### Lattice parameter c, mean nearest-neighbour distance, formation energy and minimum direct gap in a set of crystals of space group I4/m

For 6 crystals of space group I4/m, the lattice parameter c, mean nearest-neighbour distance, formation energy and minimum direct gap were calculated with PBEsol using ABINIT, and the results are collected in the table below.

```
crystal    c (Å)  mean nearest-neighbour distance (Å)  formation energy (eV/atom)  minimum direct gap (eV)
Sr2HfSnO6   8.22                                2.162                       -2.89                     4.17
Sr2ZrSnO6   8.25                                2.168                       -2.85                     4.06
Sr2TiSnO6   8.03                                2.087                       -2.78                     3.08
Ca2TiSnO6   7.93                                2.047                       -2.74                     3.19
Sr2ZnMoO6   8.00                                2.056                       -2.44                     2.46
Ca2ZnMoO6   7.83                                2.015                       -2.40                     2.20
```

Sorting the table by lattice parameter c or by mean nearest-neighbour distance gives the same sequence of crystals throughout. At 8.25 Å, the lattice parameter c of Sr2ZrSnO6 exceeds that of every other entry, and at 7.83 Å, the lattice parameter c of Ca2ZnMoO6 is below all the rest. Moving down the group within the series Sr2TiSnO6 8.03 Å, Sr2ZrSnO6 8.25 Å, Sr2HfSnO6 8.22 Å, the lattice parameter c goes up at some steps and down at others.